Crystals of space group P3m1 that contain antimony: density and lattice parameter a

We calculated the density and lattice parameter a of 11 crystals of space group P3m1 that contain antimony. The method was r2SCAN+D3(BJ)-ATM, and the program was the unnamed code. A calculated result does not mean the crystal can be made. Some of the crystals here are known only on paper.

| crystal | density (g/cm³) | a (Å) |
|---|---|---|
| Al3Sb2As | 4.1 | 4.222 |
| Al2InSbP2 | 3.9 | 4.122 |
| B3Sb2As | 5.9 | 3.581 |
| In3Sb2As | 5.6 | 4.503 |
| Ga3Sb2As | 5.5 | 4.201 |
| Ga2BSbAs2 | 5.6 | 3.890 |
| Al2GaSb3 | 4.7 | 4.341 |
| Al2SbAs | 4.0 | 4.175 |
| GaAlSb2 | 4.9 | 4.320 |
| AlInSbAs | 4.9 | 4.314 |
| Ga2SbAs | 5.5 | 4.162 |

We see no clear link between the density and the lattice parameter a in these data.